For 9 crystals of space group P4/nmm, mean nearest-neighbour distance and maximum atomic spin moment were computed. The method was PBEsol, and the program was Quantum ESPRESSO. The table shows the results.

\begin{tabular}{lrr}
\hline
crystal & mean nearest-neighbour distance (Å) & max. spin moment of an atom (μB) \\
\hline
MnCuAs & 2.44 & 2.923 \\
BaCoS2 & 2.45 & 0.096 \\
FeRu & 2.50 & 2.347 \\
NaMnAs & 2.67 & 3.282 \\
BaCrS2 & 2.54 & 3.068 \\
CaMnSn & 2.88 & 3.475 \\
CsMnSb & 3.03 & 3.808 \\
MnFeSb & 2.53 & 3.049 \\
NiCu & 2.45 & 0.403 \\
\hline
\end{tabular}

- Sorted by mean nearest-neighbour distance, the crystals show a mostly rising maximum atomic spin moment. A crystal with a larger mean nearest-neighbour distance usually has a larger maximum atomic spin moment.
- BaCoS2 and MnCuAs break the trend. The mean nearest-neighbour distance is larger for BaCoS2 (2.45 Å) than for MnCuAs (2.44 Å). The maximum atomic spin moment is smaller for BaCoS2 (0.096 μB) than for MnCuAs (2.923 μB).
- For MnCuAs and BaCoS2, the mean nearest-neighbour distance is close: 2.44 Å and 2.45 Å. The maximum atomic spin moment, however, is 2.923 μB for MnCuAs and 0.096 μB for BaCoS2.
- CsMnSb has the largest mean nearest-neighbour distance in the table, 3.03 Å. The smallest mean nearest-neighbour distance belongs to MnCuAs, with 2.44 Å.